Listed in the table are the densities of states near the Fermi level of 10 crystals of space group R3m, computed with r2SCAN using the VASP 6.6.1 code. Before these calculations, the structures had been relaxed with another method, LDA. The column with the mean atomic mass follows from the formula alone, not from the calculations.

```
crystal	DOS within 0.2 eV of the Fermi level (states/eV per atom)	mean atomic mass (u)
B4Sb2AsN	0.1	47.0
Al4Sb2AsN	0.1	55.0
Ta2Nb2SiC3	0.5	76.5
Ag4HgRh2Si	0.5	108.2
TaCuRh3W	1.0	122.8
TaCuWMo3	0.6	119.4
Li4HgRh2Si	0.4	57.8
Pt4Si3Ge	0.2	117.2
InAuSb2	0.6	138.8
GaInSbAs	0.1	95.3
```

The mean density of states near the Fermi level is 0.1 states/eV per atom for the 3 crystals that contain arsenic and 0.5 states/eV per atom for all other crystals in the table. If you sort the table by density of states near the Fermi level, you will find that a higher density of states near the Fermi level generally means a higher mean atomic mass. One exception is worth pointing out: Ta2Nb2SiC3 has a higher density of states near the Fermi level than Pt4Si3Ge (0.5 states/eV per atom against 0.2 states/eV per atom), but its mean atomic mass is lower, 76.5 u compared with 117.2 u.